The band gaps were calculated for 9 crystals that contain zinc. The method is RPBE. The program is GPAW. The crystal structures were relaxed beforehand with a different method, LDA. Note on the mean atomic mass: it is taken from the formula. It was not calculated.

```json
[
  {"crystal": "SrCa3Zn2W2O12 (P1)", "band gap (eV)": 3.112, "mean atomic mass (u)": 45},
  {"crystal": "Ca2ZnWO6 (P2_1/c)", "band gap (eV)": 3.093, "mean atomic mass (u)": 43},
  {"crystal": "SrCaZnWO6 (Pc)", "band gap (eV)": 3.087, "mean atomic mass (u)": 47},
  {"crystal": "Sr3CaZn2W2O12 (P1)", "band gap (eV)": 3.063, "mean atomic mass (u)": 50},
  {"crystal": "Sr2ZnWO6 (P2_1/c)", "band gap (eV)": 3.023, "mean atomic mass (u)": 52},
  {"crystal": "MgZn2Se3 (Imm2)", "band gap (eV)": 2.027, "mean atomic mass (u)": 65},
  {"crystal": "Zn5CdHg2S8 (Pm)", "band gap (eV)": 1.273, "mean atomic mass (u)": 69},
  {"crystal": "MnZn3 (Cu3Au type)", "band gap (eV)": 0.000, "mean atomic mass (u)": 63},
  {"crystal": "Zn2AsBr (P3m1)", "band gap (eV)": 0.000, "mean atomic mass (u)": 71}
]
```

The mean band gap is 3.076 eV for the crystals that contain oxygen. There are 5 of them. The mean for all other crystals is 0.825 eV. Crystals with a higher mean atomic mass mostly have a smaller band gap. Compare Zn5CdHg2S8 and MnZn3. Zn5CdHg2S8 has a higher mean atomic mass, 69 u against 63 u. Yet its band gap is larger, 1.273 eV against 0.000 eV.